This entry records ionisation energy and electron affinity of 12 films with (11-20) faces. The values were calculated with HSE06@PBE, using GPAW 26.7.0. Before these calculations, the structures had been relaxed with PBE.

```
crystal           crystal structure                   film  ionisation energy (eV)  electron affinity (eV)
AlGaO3(11-20)                   R-3                  4.9 Å                   8.108                    4.49
Li2WGeO6(11-20)                 R-3                 10.1 Å                   7.915                    3.97
Al2GaInN4(11-20)               P3m1                  6.5 Å                   6.308                    3.91
NaBiSeS(11-20)                  R3m                  6.2 Å                   5.183                    3.79
Zn3CdS4(11-20)                    –  8 Å, S at the surface                   6.957                    3.65
GaAs(11-20)                wurtzite                  8.1 Å                   5.530                    3.57
SnPbTeS(11-20)                  R3m                  8.8 Å                   4.860                    3.44
Al3Sb2As(11-20)                P3m1                  4.3 Å                   5.646                    3.41
MgZnSe2(11-20)                 P3m1                  6.2 Å                   6.568                    3.30
SiGe3(11-20)                    R3m        8.0 Å, H-capped                   4.854                    3.12
SiGe(11-20)                wurtzite        9.9 Å, H-capped                   4.975                    3.03
KBiS2(11-20)                   R-3m                  8.3 Å                   4.977                    2.25
```

Where the ionisation energy was higher, the electron affinity was mostly larger too. The comparison of MgZnSe2(11-20) with NaBiSeS(11-20) ran the other way. With 6.568 eV against 5.183 eV, MgZnSe2(11-20) had the higher ionisation energy, yet its electron affinity of 3.30 eV was smaller than the 3.79 eV of NaBiSeS(11-20). A mean electron affinity of 3.99 eV was found for the 3 crystals that contain gallium, and of 3.33 eV for the others.